This table covers 7 point defects in crystals that contain barium and gives defect formation energy and density of states near the Fermi level for each. The values come from PBE calculations run in GPAW 26.7.0.

| crystal | crystal structure | defect | defect formation energy (eV) | DOS within 0.4 eV of the Fermi level (states/eV per atom) |
|---|---|---|---|---|
| Ba2TaFeO6 | P4/mmm | Ba vacancy, cell of 29 atoms | 6.206 | 0.146 |
| BaTi2As2O | P4/mmm | Ti-on-As antisite, cell of 24 atoms | 4.573 | 0.754 |
| BaSrAl7Ge | P4mm | O interstitial, cell of 31 atoms | -3.943 | 0.310 |
| Ba2CuTeO2 | P4/mmm | Ba vacancy, cell of 23 atoms | 5.398 | 0.462 |
| BaAl4 | Immm | Al vacancy (4-fold site), −3% biaxial strain in the (100) plane, cell of 24 atoms | 0.694 | 0.330 |
| Ba2ZrNbO6 | P4/mmm | Ba vacancy, cell of 29 atoms | 2.504 | 0.093 |
| BaAlCdSi2 | P3m1 | Al vacancy, cell of 29 atoms | 0.392 | 0.365 |

No crystal in the table exceeds the Ti-on-As antisite in BaTi2As2O in density of states near the Fermi level, at 0.754 states/eV per atom. None falls below the Ba vacancy in Ba2ZrNbO6, at 0.093 states/eV per atom. Here the defect formation energy of a crystal does not help to predict its density of states near the Fermi level. Neutral defects only. Each energy assumes atoms are exchanged with the pure elements.